**Density, density of states near the Fermi level and volume per atom of crystals of two elements**

This section reports calculated density, density of states near the Fermi level and volume per atom for 13 crystals of two elements. All values come from PBE calculations carried out in SIESTA 5.4.2.

| crystal | structure | density (g/cm³) | DOS within 0.2 eV of the Fermi level (states/eV per atom) | volume per atom (Å³) |
|---|---|---|---|---|
| SiC | NiAs type | 3.86 | 0.13 | 8.63 |
| MoB2 | P6/mmm | 7.37 | 0.50 | 8.83 |
| RhO2 | fluorite | 7.52 | 0.47 | 9.93 |
| RuO2 | rutile | 6.91 | 0.58 | 10.66 |
| LiCu3 | I4/mmm | 6.82 | 0.30 | 12.03 |
| PdF2 | P4_2/mnm | 5.69 | 0.82 | 14.04 |
| Al3Cu | P4/mmm | 3.98 | 0.30 | 15.06 |
| SrN2 | I4/mmm | 4.10 | 0.54 | 15.62 |
| WMo2 | Fmmm | 13.00 | 0.58 | 16.00 |
| Nb3Au | Pm-3n | 10.96 | 1.48 | 18.02 |
| Li3Pb | Fm-3m | 4.99 | 0.32 | 18.98 |
| MnSe | rock salt | 5.45 | 0.34 | 20.40 |
| Sn5Bi | R-3m | 6.89 | 0.44 | 32.25 |

There is no evident trend linking the density of states near the Fermi level to the volume per atom across these entries. In terms of volume per atom, Sn5Bi (32.25 Å³) and SiC (8.63 Å³) mark the two ends of the range.